The table lists minimum direct gap, effective hole mass and effective electron mass for 6 crystals that contain yttrium. All values were calculated with r2SCAN in the unnamed code. Before these calculations, the structures had been relaxed with PBEsol.

| crystal | minimum direct gap (eV) | hole mass (mₑ) | electron mass (mₑ) |
|---|---|---|---|
| Lu4Y2O9 (R3) | 4.865 | 0.960 | 0.8 |
| YNbO4 (P2_1) | 3.341 | 1.768 | 1.6 |
| Y2TaNbO8 (C2) | 4.396 | 1.829 | 3.5 |
| YGaO3 (C2/m) | 3.646 | 2.475 | 0.4 |
| YSc3Al2N6 (C2/m) | 0.872 | 0.381 | 0.3 |
| YGa2InN4 (P3m1) | 1.136 | 0.699 | 0.2 |

Of all crystals in the table, Lu4Y2O9 has the largest minimum direct gap, with 4.865 eV. YSc3Al2N6 has the smallest, with 0.872 eV. Sorting by minimum direct gap gives a rough picture of the effective electron mass. Crystals with a larger minimum direct gap mostly also have a larger effective electron mass. Lu4Y2O9 and YNbO4 are an example of an exception. Although the minimum direct gap of Lu4Y2O9 is larger, at 4.865 eV against 3.341 eV, its effective electron mass is smaller, at 0.8 mₑ against 1.6 mₑ.